Calculations with PBEsol, performed in VASP 6.6.1, yield the longitudinal speed of sound, Fermi velocity and density of states near the Fermi level of the 9 crystals of three elements listed below.

| crystal | structure | longitudinal speed of sound (km/s) | mean Fermi velocity (×10⁵ m/s) | DOS within 0.2 eV of the Fermi level (states/eV per atom) |
|---|---|---|---|---|
| Nb2AsP | P-6m2 | 6.8 | 3.143 | 0.22 |
| LiAlAu2 | Heusler | 3.7 | 12.935 | 0.25 |
| PdIrSi2 | Pmm2 | 5.5 | 5.624 | 0.29 |
| TiWC | P3m1 | 6.2 | 2.196 | 0.34 |
| AlNiCu | Imm2 | 5.8 | 6.279 | 0.46 |
| TiWN | R3m | 5.9 | 4.040 | 0.56 |
| Al2CoAg | Heusler | 5.6 | 5.301 | 0.57 |
| MnRu2Sn | Heusler | 5.7 | 2.760 | 0.75 |
| Ru2WMo | P4/mmm | 6.0 | 5.245 | 1.01 |

The highest longitudinal speed of sound in the table belongs to Nb2AsP, with 6.8 km/s, and the lowest to LiAlAu2, with 3.7 km/s. A higher Fermi velocity goes, as a rule, with a lower longitudinal speed of sound. The tendency does not hold for Ru2WMo and MnRu2Sn. With a Fermi velocity of 5.245 ×10⁵ m/s, Ru2WMo exceeds MnRu2Sn (2.760 ×10⁵ m/s), but the longitudinal speed of sound of Ru2WMo, 6.0 km/s, is higher than that of MnRu2Sn, 5.7 km/s. Of the crystals listed, 3 contain aluminium. Their mean longitudinal speed of sound is 5.0 km/s, while that of the others is 6.0 km/s.